Results for crystals of space group C2/m: bulk modulus and band gap

The unnamed code was used to calculate bulk modulus and band gap at the PBEsol level for 7 crystals of space group C2/m, and the table reports the values obtained.

```
crystal,bulk modulus (GPa),band gap (eV)
Al4Ni3,152.9,0.000
Zn6Te5Se,65.1,0.000
YSc4N5,199.6,0.000
Ti3NbMn4,209.9,0.000
Sr2Sb2S3O2,49.2,0.967
Ca2Mg4Te3S3,43.2,1.399
Cs3La2LuS6,42.2,2.199
```

On the whole, band gap decreases as bulk modulus increases. Entries with a higher bulk modulus mostly show a smaller band gap. The highest bulk modulus in the table belongs to Ti3NbMn4 (209.9 GPa), the lowest to Cs3La2LuS6 (42.2 GPa). Mean bulk modulus: 44.9 GPa for the 3 crystals that contain sulfur, 156.9 GPa for the remaining crystals.